# Results for crystals of three elements: elastic constant C11 and transverse speed of sound

Calculations with PET-OMat-S in UPET provided the elastic constant C11 and transverse speed of sound of the 10 crystals of three elements collected in the following table. The mean atomic mass requires no calculation of the crystal, since it is fixed by the chemical formula.

```
crystal	C11 (GPa)	transverse speed of sound (km/s)	mean atomic mass (u)
Mg2TeS (R3m)	65.79	2.110	52.07
La2FeO4 (I4/mmm)	204.69	2.654	56.81
CdNiTe2 (R-3m)	93.31	1.708	106.58
WSiGe (I4mm)	328.03	3.580	94.85
Al4GaN5 (R3m)	380.78	5.647	24.77
ZrSi2N3 (P-3m1)	440.62	4.984	31.57
Sc5In2N7 (I-4m2)	209.64	3.237	39.46
ZnFe3C (Pm-3m)	363.44	3.353	48.99
EuMnO2 (R-3m)	166.60	2.436	59.72
Ta2Nb3N5 (P-6m2)	611.29	4.522	71.07
```

The highest elastic constant C11 in the table belongs to Ta2Nb3N5, with 611.29 GPa. The lowest elastic constant C11 is that of Mg2TeS, with 65.79 GPa. The table shows a tendency for the transverse speed of sound to increase along with the elastic constant C11, such that crystals with a higher elastic constant C11 mostly have a higher transverse speed of sound. A counterexample is provided by Ta2Nb3N5 and Al4GaN5. With an elastic constant C11 of 611.29 GPa, Ta2Nb3N5 exceeds the 380.78 GPa of Al4GaN5 in this respect, yet its transverse speed of sound is lower: 4.522 km/s, as opposed to 5.647 km/s for Al4GaN5.